The density of states near the Fermi level and net spin moment per atom given below for 10 crystals that contain boron were obtained from WC calculations performed with SIESTA. The crystal structures had previously been relaxed with PBEsol. The mean atomic mass listed in the table is not a calculated quantity but follows directly from the chemical formula.

| crystal | DOS within 0.2 eV of the Fermi level (states/eV per atom) | net moment per atom (μB) | mean atomic mass (u) |
|---|---|---|---|
| Fe2CoPtB2 (Cm) | 0.8 | 0.955 | 65 |
| Fe2CoPdB2 (Cm) | 0.8 | 0.943 | 50 |
| Fe2CoNiB2 (Cm) | 0.9 | 0.894 | 42 |
| FeCo2NiB2 (Fmm2) | 1.0 | 0.689 | 42 |
| Fe2MoB4 (Immm) | 0.5 | 0.204 | 36 |
| CoNi3B2 (Fmm2) | 0.7 | 0.131 | 43 |
| MnMoB8 (P2/m) | 0.1 | 0.061 | 24 |
| MnWB8 (P2/m) | 0.1 | 0.058 | 33 |
| MnCrB8 (P2/m) | 0.2 | 0.055 | 19 |
| MnFeB8 (P2/m) | 0.2 | 0.046 | 20 |

On the whole, the net spin moment per atom tends to be larger where the density of states near the Fermi level is higher. The trend does not hold for FeCo2NiB2 and Fe2CoPtB2. The density of states near the Fermi level is higher for FeCo2NiB2 (1.0 states/eV per atom) than for Fe2CoPtB2 (0.8 states/eV per atom), but the net spin moment per atom of FeCo2NiB2, 0.689 μB, is smaller than the 0.955 μB of Fe2CoPtB2. The same departure from the trend is seen for MnCrB8 and MnMoB8: the density of states near the Fermi level is higher for MnCrB8 (0.2 states/eV per atom) than for MnMoB8 (0.1 states/eV per atom), but the net spin moment per atom of MnCrB8 (0.055 μB) is smaller than that of MnMoB8 (0.061 μB). The mean density of states near the Fermi level is 0.2 states/eV per atom for the 4 crystals that contain manganese and 0.8 states/eV per atom for those that do not.